# Calculated Young's modulus, band gap, longitudinal speed of sound and bulk modulus of crystals of space group Pmm2

The table below summarises the Young's modulus, band gap, longitudinal speed of sound and bulk modulus of 8 crystals of space group Pmm2. All values were obtained from r2SCAN calculations performed in the unnamed plane-wave code.

```
crystal     Young's modulus (GPa)  band gap (eV)  longitudinal speed of sound (km/s)  bulk modulus (GPa)
TaW2MoC4                      587           0.00                               7.112                 365
KLaSn2O6                      240           2.28                               6.814                 168
Al5InAs6                      105           1.61                               5.610                  73
AgIrWMo                       307           0.00                               5.215                 271
AgIrW2                        322           0.00                               4.989                 285
CuIrW2                        293           0.00                               4.988                 303
Ga6Sb3AsP2                    104           0.49                               4.856                  65
AlTlAsP                        88           0.47                               4.456                  66
```

The mean band gap is 0.00 eV for the 4 crystals that contain tungsten and 1.21 eV for all others. In broad terms, the band gap tends to be smaller where the bulk modulus is higher. Comparing KLaSn2O6 with Ga6Sb3AsP2 illustrates a departure from the trend. With a bulk modulus of 168 GPa against 65 GPa, KLaSn2O6 might be expected to follow the pattern, yet its band gap of 2.28 eV is larger than the 0.49 eV found for Ga6Sb3AsP2.